### Band gap and mean nearest-neighbour distance for a set of crystals that contain caesium

For 12 crystals that contain caesium, we calculated the band gap and mean nearest-neighbour distance with PBEsol, using GPAW, and collect the results in the following table. The mean atomic mass is given for reference. It depends only on the formula and was not computed.

\begin{tabular}{lrrrr}
\hline
crystal & structure & band gap (eV) & mean atomic mass (u) & mean nearest-neighbour distance (Å) \\
\hline
CsPbI3 & Amm2 & 1.278 & 144.16 & 3.30 \\
Cs2NaInI6 & P4/mmm & 0.000 & 116.50 & 3.13 \\
CsLuSeS & P2/m & 1.626 & 104.73 & 2.91 \\
CsScBr3 & P6\_3/mmc & 0.000 & 83.52 & 2.92 \\
CsLaCdN2 & Cmc2\_1 & 0.730 & 82.45 & 2.43 \\
Cs2GeSnBr3Cl3 & Pmmm & 0.000 & 80.32 & 2.92 \\
Cs2AgBiCl6 & I4/mmm & 1.544 & 79.54 & 2.87 \\
Cs4Sn4BrCl11 & Pm & 2.943 & 73.82 & 2.83 \\
CsRbGa2BrCl5 & Imm2 & 1.113 & 61.50 & 2.70 \\
Cs2NaBiF6 & P4/mmm & 3.156 & 61.18 & 2.39 \\
Cs2LiScCl6 & R-3m & 3.831 & 53.04 & 2.70 \\
CsBrO3 & R3m & 3.797 & 52.16 & 1.99 \\
\hline
\end{tabular}

Looking down the table, one sees that the mean atomic mass mostly follows the mean nearest-neighbour distance: crystals with a larger mean nearest-neighbour distance usually have a higher mean atomic mass. The trend does not hold for Cs4Sn4BrCl11 and CsLaCdN2. Although Cs4Sn4BrCl11 has the larger mean nearest-neighbour distance of the two (2.83 Å against 2.43 Å), its mean atomic mass is lower than that of CsLaCdN2 (73.82 u against 82.45 u). The largest mean nearest-neighbour distance in the table belongs to CsPbI3, with 3.30 Å, and the smallest mean nearest-neighbour distance to CsBrO3, with 1.99 Å.